### Crystals that contain iridium: shear modulus and elastic constant C13

For 9 crystals that contain iridium, the table gives the shear modulus and elastic constant C13, as calculated with SevenNet-l3i5 in SevenNet.

| crystal | structure | shear modulus (GPa) | C13 (GPa) |
|---|---|---|---|
| NiIrGe | P6_3/mmc | 57.03 | 183.3 |
| Co3IrSi4 | R3 | 67.08 | 171.0 |
| CoIrSi4 | R-3m | 17.87 | 156.9 |
| Co2Ir | P-3m1 | 111.80 | 149.3 |
| Co2NiIrSi8 | R3m | 24.79 | 145.6 |
| Ta2Al3Ir | P6_3/mmc | 58.06 | 143.8 |
| CoNiCuIr | P3m1 | 59.12 | 136.5 |
| Cu2PtIr | R3m | 71.15 | 127.6 |
| CoCuRhIr | P3m1 | 55.04 | 126.8 |

There is no clear relation between the elastic constant C13 and the shear modulus of these crystals. For the 3 crystals that contain silicon, the shear modulus averages 36.58 GPa. For the remaining crystals it averages 68.70 GPa. Of all entries, Co2Ir has the highest shear modulus and CoIrSi4 the lowest: 111.80 GPa and 17.87 GPa.